Values for work function and net spin moment per atom of 16 films with (110) faces come from PBEsol calculations run in VASP.

| crystal | crystal structure | film | work function (eV) | net moment per atom (μB) |
|---|---|---|---|---|
| Al2CoAg(110) | P4mm | 4.5 Å | 4.56 | 0.000 |
| TiCo2Sn(110) | Heusler | 4.2 Å | 4.18 | 0.000 |
| HfAlCo2(110) | – | 9 Å, Al at the surface | 4.64 | 0.209 |
| AlCoAgIr(110) | – | 8 Å, Ag at the surface | 4.90 | 0.245 |
| AlCoCu(110) | I4mm | 6.0 Å | 4.81 | 0.277 |
| Ni(110) | fcc | 4.9 Å | 4.57 | 0.674 |
| CoPd(110) | Pmmm | 4.2 Å | 5.15 | 1.069 |
| MnGa(110) | P4/mmm | 15.1 Å | 4.63 | 1.290 |
| FeNi2(110) | Pmmm | 8.1 Å | 5.09 | 1.328 |
| Fe3Si(110) | Fm-3m | 7.8 Å | 4.90 | 1.445 |
| Co(110) | – | 9 Å, Co at the surface | 4.55 | 1.683 |
| Fe3Ni2(110) | C2/m | 3.8 Å | 4.62 | 1.976 |
| Fe5Co4Ni(110) | P4/mmm | 7.9 Å | 4.94 | 2.134 |
| FeCo(110) | – | 8 Å, Co at the surface | 4.99 | 2.222 |
| MnFe2Co(110) | P4/mmm | 5.9 Å | 4.83 | 2.236 |
| GdN(110) | rock salt | 8.7 Å | 2.43 | 3.499 |

CoPd(110) tops the table in work function with 5.15 eV, while GdN(110) sits at the bottom with 2.43 eV. There is no clear relation between the work function and the net spin moment per atom in this table. With almost equal work function (4.90 eV and 4.99 eV), AlCoAgIr(110) and FeCo(110) still differ clearly in net spin moment per atom (0.245 μB and 2.222 μB).